In SevenNet 0.13.0, we ran SevenNet-0 calculations on 9 crystals that contain sodium. The table holds the resulting mean nearest-neighbour distance and formation energy.

```json
[
  {"crystal": "NaLiAl2Si4O12", "structure": "C2", "mean nearest-neighbour distance (Å)": 1.71, "formation energy (eV/atom)": -2.794},
  {"crystal": "Na3LiTa4O12", "structure": "R32", "mean nearest-neighbour distance (Å)": 2.06, "formation energy (eV/atom)": -2.686},
  {"crystal": "Na2TaSbO6", "structure": "P2_1/c", "mean nearest-neighbour distance (Å)": 2.07, "formation energy (eV/atom)": -2.149},
  {"crystal": "NaTa2AgO6", "structure": "Amm2", "mean nearest-neighbour distance (Å)": 2.15, "formation energy (eV/atom)": -2.344},
  {"crystal": "RbNaMgF4", "structure": "P4/mmm", "mean nearest-neighbour distance (Å)": 2.21, "formation energy (eV/atom)": -2.873},
  {"crystal": "RbNa3F4", "structure": "Imma", "mean nearest-neighbour distance (Å)": 2.47, "formation energy (eV/atom)": -2.557},
  {"crystal": "NaZnHI2", "structure": "Pmmm", "mean nearest-neighbour distance (Å)": 2.59, "formation energy (eV/atom)": -0.537},
  {"crystal": "Na3Ag3P2", "structure": "Pmmm", "mean nearest-neighbour distance (Å)": 2.61, "formation energy (eV/atom)": -0.038},
  {"crystal": "Na5Br4Cl", "structure": "I4/mmm", "mean nearest-neighbour distance (Å)": 2.93, "formation energy (eV/atom)": -1.710}
]
```

The largest mean nearest-neighbour distance in the table belongs to Na5Br4Cl and the smallest mean nearest-neighbour distance to NaLiAl2Si4O12. Crystals with a higher formation energy tend to have a larger mean nearest-neighbour distance as well. Na3LiTa4O12 and RbNaMgF4 go against this tendency. The formation energy is -2.686 eV/atom for Na3LiTa4O12 and -2.873 eV/atom for RbNaMgF4, so it is higher for Na3LiTa4O12, but the mean nearest-neighbour distance of Na3LiTa4O12 is smaller: 2.06 Å compared with 2.21 Å.